**Table of mean nearest-neighbour distance and formation energy for crystals of space group Pmm2**

This table gives mean nearest-neighbour distance and formation energy for 16 crystals of space group Pmm2. The values are not measured. They were calculated with PET-OMat-S, using UPET. Unlike the other columns, the mean atomic mass is fixed by the formula and needs no calculation.

```
crystal     mean nearest-neighbour distance (Å)  formation energy (eV/atom)  mean atomic mass (u)
YScAl2N4                                  2.110                       -1.39                  30.5
MgInB2C2                                  1.921                        0.35                  30.8
Al3InAsP3                                 2.428                       -0.48                  45.5
Al5Cu2IrRu                                2.482                       -0.06                  61.7
Zr2HfTiSi4                                2.688                       -0.52                  65.1
TaVNi6                                    2.482                       -0.29                  73.0
Nb2V3Mo3                                  2.649                       -0.04                  78.3
Ge7Sn                                     2.520                        0.02                  78.4
Mg3HgTe3S                                 2.660                       -0.75                  86.0
Cd4TeSe3                                  2.711                       -0.58                 101.8
NiRuWMo                                   2.667                        0.04                 109.9
In3Ag4Sn                                  2.871                       -0.02                 111.8
Zn3Ga2Pt3                                 2.659                       -0.37                 115.1
Zr3Ag3Au2                                 2.912                       -0.14                 123.9
InNi3Au3Sn                                2.562                        0.14                 125.1
RhIr                                      2.705                       -0.03                 147.6
```

The mean nearest-neighbour distance is largest for Zr3Ag3Au2, at 2.912 Å, and smallest for MgInB2C2, at 1.921 Å. The mean nearest-neighbour distance and the mean atomic mass tend to rise together: a larger mean nearest-neighbour distance usually goes with a higher mean atomic mass.

Compare Zr2HfTiSi4 and InNi3Au3Sn. Zr2HfTiSi4 has the larger mean nearest-neighbour distance, 2.688 Å against 2.562 Å. Its mean atomic mass, however, is lower: 65.1 u against 125.1 u. The tendency also fails for Cd4TeSe3 and Zn3Ga2Pt3. Cd4TeSe3 has the larger mean nearest-neighbour distance of the two (2.711 Å and 2.659 Å), yet the mean atomic mass of Cd4TeSe3, 101.8 u, is lower than the 115.1 u of Zn3Ga2Pt3.